Listed below are 14 point defects in crystals that contain tungsten with their change in volume per atom and distance to the site's neighbours. These are calculated values, obtained with PBEsol in the unnamed code.

\begin{tabular}{lrrrr}
\hline
crystal & crystal structure & defect & change in volume (\%) & mean distance to neighbours (Å) \\
\hline
NbCrWN3 & P3m1 & 25\% Sb & 10.65 & 2.866 \\
TiWO4 & Imm2 & Al-doped, cell of 24 atoms & 8.45 & 1.849 \\
WMoC & P2\_12\_12 & 25\% P & 7.61 & 2.317 \\
VWN2 & Pmm2 & Nb-doped, cell of 32 atoms & 1.59 & 2.154 \\
TiTaW2 & P2/m & 6.25\% Bi & 1.58 & 3.019 \\
CaWO4 & I4\_1/a & 25\% Bi & 1.30 & 2.444 \\
WSi2 & P6\_222 & As-doped, cell of 27 atoms & 1.12 & 2.654 \\
W3Si5Ge & Fmm2 & Al-doped, cell of 27 atoms & 0.56 & 2.651 \\
ReWO6 & Pmma & F-doped, cell of 32 atoms & 0.51 & 2.075 \\
WB2 & P6\_3/mmc & Ta-doped, cell of 48 atoms & 0.32 & 2.350 \\
WSiGe & C2/m & As-doped, cell of 36 atoms & 0.18 & 2.692 \\
Nb3W & Pmmm & Ta-doped, −0.8\% biaxial strain in the (100) plane, cell of 32 atoms & 0.04 & 2.804 \\
W & bcc & Pd-doped, cell of 32 atoms & -0.10 & 2.760 \\
WO3 & P6/mmm & Cu-doped, cell of 24 atoms & -1.13 & 1.914 \\
\hline
\end{tabular}

As far as this table shows, the change in volume per atom gives no clear indication of the distance to the site's neighbours. In the table, TiTaW2 with 6.25% Bi has the largest distance to the site's neighbours and Al-doped TiWO4 the smallest distance to the site's neighbours, with values of 3.019 Å and 1.849 Å respectively. Although the change in volume per atom of Nb-doped VWN2 and that of TiTaW2 with 6.25% Bi are almost equal, at 1.59 % and 1.58 %, their distance to the site's neighbours differs clearly: 2.154 Å against 3.019 Å.